For 12 crystals of three elements, we calculated the mean nearest-neighbour distance and elastic constant C44 with PET-MAD-S 1.6 as implemented in UPET.

```
crystal                    mean nearest-neighbour distance (Å)  C44 (GPa)
MoSiC2 (P-4m2)                                          1.9334      61.20
MoPbO3 (cubic perovskite)                               2.1596      48.08
W4MoN5 (P-6m2)                                          2.1730      83.78
TaNbN2 (P4/mmm)                                         2.2028      24.15
CdZnS2 (R3m)                                            2.3845      18.67
HgAl2Se4 (I-4)                                          2.4429      31.70
CuBiBr4 (R-3m)                                          2.5568      11.67
In5As4P (R3m)                                           2.6147      21.40
CuAuSn (R-3m)                                           2.6155       9.51
MgGeSe2 (P3m1)                                          2.6434      21.47
AlAg2Pd (F-43m)                                         2.7459      45.70
Li3TlTe3 (Pm-3m)                                        3.0006       9.02
```

- The highest elastic constant C44 in the table belongs to W4MoN5, at 83.78 GPa, and the lowest elastic constant C44 to Li3TlTe3, at 9.02 GPa.
- There is a tendency for the mean nearest-neighbour distance to be smaller where the elastic constant C44 is higher.
- The tendency does not hold for AlAg2Pd and CdZnS2. Although AlAg2Pd has a higher elastic constant C44, 45.70 GPa compared with 18.67 GPa, its mean nearest-neighbour distance of 2.7459 Å is larger than the 2.3845 Å of CdZnS2.
- For the 3 crystals that contain molybdenum, the mean elastic constant C44 is 64.35 GPa. The remaining crystals average 21.48 GPa.